## Antimony vacancies: defect formation energy and outward shift of the neighbours

Here, 16 antimony vacancies are listed with their defect formation energy and outward shift of the neighbours. Each value was computed with SevenNet-l3i5 in SevenNet.

| crystal | crystal structure | defect | defect formation energy (eV) | mean outward shift of neighbours (Å) |
|---|---|---|---|---|
| Sb2Te2S | – | Sb vacancy (3-fold site), sheet, cell of 34 atoms | 0.38 | 0.677 |
| BaSb2O6 | P-31m | Sb vacancy, cell of 26 atoms | 12.76 | 0.177 |
| Sb2Te2Se | – | Sb vacancy (next to 3 Se and 3 Te), sheet, cell of 34 atoms | 0.90 | 0.165 |
| Mg3Sb2P4 | P-43m | Sb vacancy (site 2 of 2), cell of 35 atoms | −0.49 | 0.134 |
| Na2SrCdSb2 | Pmc2_1 | Sb vacancy (next to 2 Cd, 6 Na and 1 Sr), cell of 23 atoms | 1.30 | 0.101 |
| BiSb3Te6 | Cm | Sb vacancy (site 2 of 3), cell of 29 atoms | 1.11 | 0.098 |
| TiGeSb | P4/nmm | Sb vacancy, cell of 23 atoms | 1.93 | 0.021 |
| Sb | R-3m | Sb vacancy, cell of 31 atoms | 0.91 | 0.015 |
| CrSb2 | I4/mcm | Sb vacancy, cell of 23 atoms | 0.38 | −0.021 |
| GeSb2Te4 | R-3m | Sb vacancy, cell of 27 atoms | 0.38 | −0.054 |
| Al2GaIn3Sb6 | P-4m2 | Sb vacancy (site 3 of 3), cell of 23 atoms | 2.23 | −0.229 |
| In4Sb3As | P-4m2 | Sb vacancy (site 1 of 2), cell of 31 atoms | 1.54 | −0.322 |
| AlGaSbP | R3m | Sb vacancy, cell of 27 atoms | 1.73 | −0.374 |
| AlGa2SbAs2 | Imm2 | Sb vacancy, cell of 29 atoms | 2.27 | −0.518 |
| Al2SbAs | P-4m2 | Sb vacancy, cell of 31 atoms | 2.54 | −0.552 |
| AlBSbN | R3m | Sb vacancy, cell of 27 atoms | −0.23 | −0.584 |

There is no obvious pattern linking the defect formation energy to the outward shift of the neighbours in these data. The defect formation energy ranges from −0.49 eV for the Sb vacancy in Mg3Sb2P4 to 12.76 eV for the Sb vacancy in BaSb2O6.

The defects are neutral. Their energies are for atoms exchanged with the pure elements.